# Computed mean nearest-neighbour distance and surface energy of films that contain zinc

We calculated mean nearest-neighbour distance and surface energy for 7 films that contain zinc with CHGNet 0.3.0+D3(BJ) in the chgnet package, and the results are collected in the table below.

```
crystal         crystal structure   film  mean nearest-neighbour distance (Å)  surface energy (J/m²)
Zn2SeS(11-20)                 R3m  7.9 Å                               2.3255                  0.550
ZnSe(110)             zinc blende  8.0 Å                               2.4195                  0.505
NaZnF3(001)                  Pnma  8.1 Å                               2.0677                  0.634
MgZnTe2(11-20)                R3m  6.6 Å                               2.6327                  0.344
MgZnO2(100)                Pmn2_1  9.9 Å                               1.9480                  1.329
CdZnS2(11-20)                P3m1  6.0 Å                               2.3451                  0.451
MgZn2CdO4(010)               Amm2  4.0 Å                               1.9694                  2.176
```

- Sorting by surface energy mostly sorts by mean nearest-neighbour distance in reverse: crystals with a higher surface energy generally show a smaller mean nearest-neighbour distance.
- Compare ZnSe(110) with CdZnS2(11-20): ZnSe(110) has the higher surface energy, 0.505 J/m² against 0.451 J/m², and still its mean nearest-neighbour distance is larger, 2.4195 Å against 2.3451 Å.
- Of all the crystals listed, MgZnTe2(11-20) has the largest mean nearest-neighbour distance (2.6327 Å) and MgZnO2(100) the smallest (1.9480 Å).